Here we have 10 films that contain zinc, and for each one the surface energy, minimum direct gap and ionisation energy were calculated with PBEsol, using VASP 6.6.1.

```
crystal            crystal structure    film  surface energy (J/m²)  minimum direct gap (eV)  ionisation energy (eV)
MgZn3S4(11-20)                  P3m1   3.8 Å                    0.4                    3.217                     6.4
Zn3SeS2(11-20)                   R3m   5.8 Å                    0.5                    2.520                     6.0
Zn3Cd2SeS4(11-20)                R3m   4.0 Å                    0.3                    2.338                     6.0
Zn4CdSe5(11-20)                  R3m   8.1 Å                    0.4                    1.730                     5.7
MgZnCdO3(010)                     Cm  10.0 Å                    1.1                    1.304                     5.7
Zn2HgSe3(100)                   Imm2   8.2 Å                    0.3                    1.291                     5.6
ZnCdHgSe3(11-20)                P3m1   6.3 Å                    0.3                    1.262                     5.5
ZnCdHg4Se6(010)                   Cm  12.8 Å                    0.2                    0.509                     5.4
MgZn2Cd2Te5(010)                Imm2   8.9 Å                    0.3                    1.662                     5.3
Zn5TeS4(100)                   I-4m2   5.9 Å                    0.5                    1.406                     5.0
```

If you run down the column, MgZn3S4(11-20) has the highest ionisation energy at 6.4 eV, and Zn5TeS4(100) has the lowest at 5.0 eV. The minimum direct gap and the ionisation energy go the same way on the whole, in that the larger the one, the higher the other, as a rule rather than without fail. The tendency does not hold for every pair. MgZn2Cd2Te5(010) has the larger minimum direct gap (1.662 eV against 1.291 eV for Zn2HgSe3(100)), yet its ionisation energy of 5.3 eV is lower than that of Zn2HgSe3(100), at 5.6 eV.